Here are 13 crystals that contain iron, each with its maximum atomic spin moment and density of states near the Fermi level as calculated using r2SCAN in VASP 6.6.1. Before any of these values were calculated, the structures were relaxed using PBEsol.

| crystal | structure | max. spin moment of an atom (μB) | DOS within 0.2 eV of the Fermi level (states/eV per atom) |
|---|---|---|---|
| FeGe | P6/mmm | 2.17 | 0.559 |
| YHfFe4 | F-43m | 2.31 | 0.342 |
| Fe3Ni3C2 | C2 | 2.52 | 0.591 |
| Fe3Ni2 | C2/m | 2.79 | 0.817 |
| FeCo2Ni | P2/m | 2.84 | 0.713 |
| Fe3Pd | P-6m2 | 2.86 | 0.902 |
| Fe2NiPt | Cmmm | 3.02 | 0.580 |
| FeCoPt | Imm2 | 3.02 | 0.842 |
| Fe2CoPd | Cmmm | 3.06 | 0.540 |
| FeNiPt2 | P-6m2 | 3.10 | 0.712 |
| FeNiPd | Imm2 | 3.17 | 0.577 |
| VFeRu2 | Heusler | 3.30 | 0.372 |
| FeRh | CsCl type | 3.35 | 0.768 |

As far as this table goes, the density of states near the Fermi level and the maximum atomic spin moment seem to be unrelated. Of all the crystals here, Fe3Pd has the highest density of states near the Fermi level, at 0.902 states/eV per atom, and YHfFe4 the lowest density of states near the Fermi level, at 0.342 states/eV per atom.